The table below lists the Debye temperature and elastic constant C11 of 18 crystals of four elements, calculated with PET-OMAD-S in UPET 0.3.1.

| crystal | structure | elastic Debye temperature (K) | C11 (GPa) |
|---|---|---|---|
| TaNb2VC4 | I-4m2 | 611.91 | 584.87 |
| Ta2V2CN3 | P-6m2 | 592.46 | 493.46 |
| InCd2AgSe4 | I-42m | 179.55 | 63.32 |
| ZnPtTeSe | P4/mmm | 225.93 | 138.50 |
| AlIn2Sb2P | I-4m2 | 239.07 | 89.53 |
| Ga3InSb3As | R3m | 233.24 | 87.94 |
| BaAgSF | P4/nmm | 261.05 | 102.86 |
| MgZrGaRu | F-43m | 291.51 | 145.97 |
| In3AsPN | P3m1 | 260.25 | 108.75 |
| Ba2ZnTeO6 | Fm-3m | 421.04 | 182.36 |
| MgIn4CdS8 | F-43m | 263.51 | 84.78 |
| HfTaAlC | P-3m1 | 406.41 | 276.42 |
| Cu2HgSiSe4 | I-42m | 227.13 | 87.83 |
| AlGaIn4P6 | P3m1 | 320.53 | 115.64 |
| MgZnSeS | P3m1 | 284.99 | 86.02 |
| TaNbV2O10 | P4 | 439.56 | 204.79 |
| YScInN3 | P-3m1 | 587.93 | 333.79 |
| GeSnTeSe | R3m | 217.48 | 80.19 |

On the whole, the Debye temperature follows the elastic constant C11, with a higher elastic constant C11 usually accompanied by a higher Debye temperature. For ZnPtTeSe and MgZnSeS, the tendency is reversed. Although ZnPtTeSe has the higher elastic constant C11 (138.50 GPa against 86.02 GPa), its Debye temperature of 225.93 K is lower than that of MgZnSeS, 284.99 K.

A mean Debye temperature of 547.98 K holds for the 3 crystals that contain vanadium, against 294.64 K for all others. Of all entries, TaNb2VC4 has the highest Debye temperature (611.91 K) and InCd2AgSe4 the lowest (179.55 K).

Whether every crystal listed here can actually be made is not something these calculations reveal, and some are known only on paper.